### Table of basal-plane product of resistivity and mean free path and basal-plane Drude plasma energy for crystals that contain titanium

This table contains basal-plane product of resistivity and mean free path and basal-plane Drude plasma energy of 10 crystals that contain titanium, computed at the r2SCAN level with the unnamed code. All structures had previously been relaxed using PBEsol. Values of mean atomic mass are taken from the formula and were not calculated.

<table>
<tr><th>crystal</th><th>structure</th><th>mean atomic mass (u)</th><th>basal-plane product of resistivity and mean free path (×10⁻¹⁶ Ω m²)</th><th>basal-plane Drude plasma energy (eV)</th></tr>
<tr><td>TiTaIr2</td><td>P4/mmm</td><td>153.3</td><td>9.0</td><td>5.882</td></tr>
<tr><td>TiTaRu2</td><td>P4/mmm</td><td>107.7</td><td>11.3</td><td>4.684</td></tr>
<tr><td>Ti2Ru3W</td><td>P4/mmm</td><td>97.1</td><td>9.4</td><td>5.290</td></tr>
<tr><td>TiAlRhIr</td><td>P4mm</td><td>92.5</td><td>7.8</td><td>5.136</td></tr>
<tr><td>Ti2NbRu3</td><td>P4/mmm</td><td>82.0</td><td>12.2</td><td>4.602</td></tr>
<tr><td>TiGaAgRu</td><td>I-4m2</td><td>81.6</td><td>9.5</td><td>4.858</td></tr>
<tr><td>TiAs</td><td>NiAs type</td><td>61.4</td><td>16.6</td><td>3.144</td></tr>
<tr><td>TiAlCuRh</td><td>P4mm</td><td>60.3</td><td>10.4</td><td>4.404</td></tr>
<tr><td>NaTiS2</td><td>R-3m</td><td>33.7</td><td>11.1</td><td>4.164</td></tr>
<tr><td>Ti2VCN2</td><td>I4mm</td><td>31.1</td><td>6.3</td><td>6.414</td></tr>
</table>

Crystals with a larger basal-plane product of resistivity and mean free path mostly have a lower basal-plane Drude plasma energy. An exception is seen for TiTaRu2 and TiAlCuRh: TiTaRu2 has the larger basal-plane product of resistivity and mean free path of the two (11.3 ×10⁻¹⁶ Ω m² against 10.4 ×10⁻¹⁶ Ω m²), yet its basal-plane Drude plasma energy is higher (4.684 eV against 4.404 eV). Of the listed crystals, TiAs has the largest basal-plane product of resistivity and mean free path, at 16.6 ×10⁻¹⁶ Ω m², and Ti2VCN2 the smallest, at 6.3 ×10⁻¹⁶ Ω m².